Band gap and volume per atom for crystals that contain silver

For 8 crystals that contain silver, the table shows band gap and volume per atom. These are results of r2SCAN+D4 calculations run in the unnamed code.

| crystal | band gap (eV) | volume per atom (Å³) |
|---|---|---|
| AgBiSe2 (R-3m) | 0.51 | 24.49 |
| KAg2AsO4 (I-42m) | 0.63 | 15.06 |
| Ag2Bi2SeS3 (R-3m) | 0.67 | 22.62 |
| Zn2AlAgO4 (I-42m) | 0.78 | 12.00 |
| Ag2S3 (Fdd2) | 1.06 | 22.62 |
| AlAgSiTe4 (I-4) | 1.44 | 30.52 |
| InAg2BS4 (I-4) | 1.50 | 19.98 |
| AgCNO (Cmcm) | 2.33 | 14.76 |

The band gap ranges from 0.51 eV for AgBiSe2 to 2.33 eV for AgCNO. Knowing the volume per atom of a crystal in this table says little about its band gap.